Effective electron mass, effective hole mass and minimum direct gap across crystals that contain oxygen

The effective electron mass, effective hole mass and minimum direct gap of 18 crystals that contain oxygen were calculated with LDA in GPAW and are gathered in the table that follows. The crystal structures used here had been relaxed beforehand with PBE. Unlike the other columns, the mean atomic mass comes from the formula alone and not from the calculations. Whether every one of these crystals can be synthesised is not something these calculations reveal, and some are known only as hypothetical structures.

```
crystal,structure,electron mass (mₑ),mean atomic mass (u),hole mass (mₑ),minimum direct gap (eV)
TiSiO4,Pnc2,2.220,23.3,1.442,2.61
Si3GeO8,P2/m,0.459,23.7,1.268,3.24
AlGaO3,R3c,0.324,28.9,1.509,3.66
ScAlGa2O6,Cm,0.334,30.7,2.448,2.68
TiGeO4,P-42_1m,1.338,30.7,1.701,1.32
Zr2SiGeO8,Cmmm,0.416,34.3,1.751,1.10
SiGeSn2O8,Immm,0.206,38.8,1.380,1.03
LiPbBO4,I-4,0.599,41.3,2.656,1.59
TaNbAl2N4O2,P1,3.040,41.6,2.101,2.83
SrHfAl2O6,P-3m1,1.346,41.6,1.430,2.72
LuAlO3,R3c,0.382,50.0,1.771,5.02
Ta3SbO10,Pm,0.637,58.9,2.163,1.63
LuScTa2O8,Imm2,0.961,59.2,2.525,3.27
BaCaHf2O6,P4mm,0.548,63.0,1.717,3.66
TaAgO3,cubic perovskite,0.321,67.4,1.619,2.07
LuScBi2O6,P3m1,0.389,73.4,0.500,1.62
RbAg3O2,P-3m1,1.685,73.5,0.733,1.33
RbAu3O2,P-3m1,1.263,118.1,0.624,1.80
```

- At 3.040 mₑ, the effective electron mass of TaNbAl2N4O2 is the largest listed, whereas that of SiGeSn2O8, at 0.206 mₑ, is the smallest.
- Within this table there is no discernible connection between the effective electron mass and the mean atomic mass.
- Although AlGaO3 and TaAgO3 are almost equal in effective electron mass (0.324 mₑ and 0.321 mₑ), they differ markedly in mean atomic mass (28.9 u and 67.4 u).